### A table of band gaps for crystals that contain chlorine

The values in the table below are the band gaps of 9 crystals that contain chlorine, calculated with PBEsol using PySCF 2.15.1. The geometries come from an earlier relaxation with r2SCAN, not from these calculations. The mean atomic mass is listed only for reference, since it follows from the formula rather than from the calculations.

```
crystal      structure  band gap (eV)  mean atomic mass (u)
Cs3P2Cl9         P-3m1           2.11                 55.69
CsCl         rock salt           4.74                 84.18
CsAg2Cl3          Cmcm           2.23                 75.83
Cs3P2Br7Cl2         Cm           1.81                 77.92
Tl2PtCl6         Fm-3m           1.46                 90.73
Rb2ZrCl6         Fm-3m           3.49                 52.76
RbCl         rock salt           4.73                 60.46
Cs2ZrCl6         Fm-3m           3.59                 63.30
K2SnCl6          Fm-3m           2.32                 45.51
```

The mean atomic mass and the band gap do not seem to be connected in any obvious way here. No crystal in the table has a band gap above that of CsCl, which is 4.74 eV, or below that of Tl2PtCl6, which is 1.46 eV.